Crystals that contain indium: bulk modulus, refractive index and estimated Vickers hardness

The table lists the bulk modulus, refractive index and estimated Vickers hardness of 7 crystals that contain indium, calculated with PBEsol in VASP.

| crystal | structure | bulk modulus (GPa) | long-wavelength refractive index | estimated Vickers hardness (GPa) |
|---|---|---|---|---|
| Al3InN4 | Cm | 181.3 | 2.29 | 14.27 |
| InB3N4 | P-43m | 277.5 | 2.38 | 22.80 |
| InAlN2 | Cm | 164.6 | 2.47 | 11.87 |
| Al5InP6 | P31m | 83.3 | 2.96 | 6.31 |
| Al4GaInP6 | C222 | 82.9 | 3.01 | 6.66 |
| AlInP2 | P-4m2 | 76.5 | 3.09 | 5.75 |
| Al2Ga3InP6 | P-4m2 | 82.1 | 3.17 | 6.95 |

Crystals with a higher bulk modulus mostly have a lower refractive index. Against this tendency, InB3N4 has a higher bulk modulus than Al3InN4 (277.5 GPa against 181.3 GPa) and yet a higher refractive index (2.38 against 2.29). The refractive index is highest for Al2Ga3InP6 and lowest for Al3InN4, at 3.17 and 2.29. Averaged over the 4 crystals that contain phosphorus, the refractive index is 3.06, against 2.38 for the others.